For 7 crystals that contain vanadium, the elastic constant C13 and electron mean free path at 300 K were calculated with PBEsol in the unnamed code and collected in the table below.

| crystal | C13 (GPa) | electron mean free path at 300 K (nm) |
|---|---|---|
| HfNb2VN4 (P-6m2) | 174 | 8.40 |
| VMoC (I-4m2) | 136 | 2.89 |
| TiVMoC2 (R3m) | 156 | 7.59 |
| V2Pd (P4/nmm) | 173 | 5.13 |
| Ta2VCN2 (P3m1) | 138 | 5.55 |
| Ta2V2CN (P3m1) | 146 | 6.44 |
| ZrVC (R3m) | 124 | 3.31 |

The electron mean free path at 300 K ranged from 2.89 nm for VMoC to 8.40 nm for HfNb2VN4. Where the electron mean free path at 300 K was longer, the elastic constant C13 was mostly higher too.

Not every pair followed it. Ta2V2CN had a longer electron mean free path at 300 K than V2Pd (6.44 nm against 5.13 nm), but an elastic constant C13 of 146 GPa, which was lower than the 173 GPa of V2Pd. Averaged over the 3 crystals that contain nitrogen, the electron mean free path at 300 K was 6.80 nm. For the remaining crystals the mean was 4.73 nm.